Calculated lattice parameter a and density of crystals of space group Cmcm that contain nitrogen

The table below collects the calculated lattice parameter a and density of 8 crystals of space group Cmcm that contain nitrogen, obtained with PBEsol in the unnamed code. The mean atomic mass is given by the chemical formula alone and was not calculated.

```
crystal,a (Å),mean atomic mass (u),density (g/cm³)
Ca2AuN,3.49,72.78,6.32
TiNb2N3,2.95,45.95,7.57
Zr3N2O3,4.03,43.71,5.14
Zr3AlN,3.34,62.93,6.12
Zr2HfAlN,3.32,80.39,7.92
Ti3N2O3,3.81,27.45,4.04
Hf3AlN,3.28,115.29,11.71
HfTi2AlN,3.10,63.04,7.22
```

A larger lattice parameter a is, for the most part, accompanied by a lower density. An exception appears with Zr2HfAlN and HfTi2AlN. Although Zr2HfAlN has the larger lattice parameter a (3.32 Å against 3.10 Å), its density of 7.92 g/cm³ is higher than the 7.22 g/cm³ of HfTi2AlN. Zr2HfAlN and Hf3AlN have nearly the same lattice parameter a (3.32 Å and 3.28 Å) but clearly different densities (7.92 g/cm³ and 11.71 g/cm³).